### Crystals of three elements, minimum direct gaps

Calculated values, PBE in Quantum ESPRESSO 7.5: minimum direct gaps for 15 crystals of three elements, one row per crystal. Mean atomic masses follow from the formulas alone.

| crystal | structure | mean atomic mass (u) | minimum direct gap (eV) |
|---|---|---|---|
| Cd2TeSe | R3m | 107.8 | 0.156 |
| PbClF | P6_3/mmc | 87.2 | 3.622 |
| Zn5Se4S | R3m | 67.5 | 1.185 |
| Ga2AsP | Cm | 61.3 | 0.808 |
| AgGaS2 | R3m | 60.4 | 0.874 |
| RbIO3 | R3m | 52.1 | 2.853 |
| NbInO4 | P-4m2 | 45.3 | 2.276 |
| AlGa3P4 | Cm | 45.0 | 1.392 |
| Mn2PF | R-3m | 40.0 | 0.994 |
| YAl3O6 | C2/m | 26.6 | 4.458 |
| Ca2SiO4 | I4/mmm | 24.6 | 5.126 |
| ScAl2N3 | P-3m1 | 23.5 | 2.552 |
| LiPF6 | R-3 | 19.0 | 7.619 |
| CaBe3O4 | Amm2 | 16.4 | 3.846 |
| Li3PO4 | Pnma | 14.5 | 5.861 |

The minimum direct gap and the mean atomic mass tend to move in opposite directions in this table, although a few rows break the pattern. Compare PbClF and Mn2PF. The minimum direct gap of PbClF is larger (3.622 eV against 0.994 eV), and still its mean atomic mass is higher (87.2 u against 40.0 u). I get the smallest minimum direct gap for Cd2TeSe (0.156 eV) and the largest minimum direct gap for LiPF6 (7.619 eV).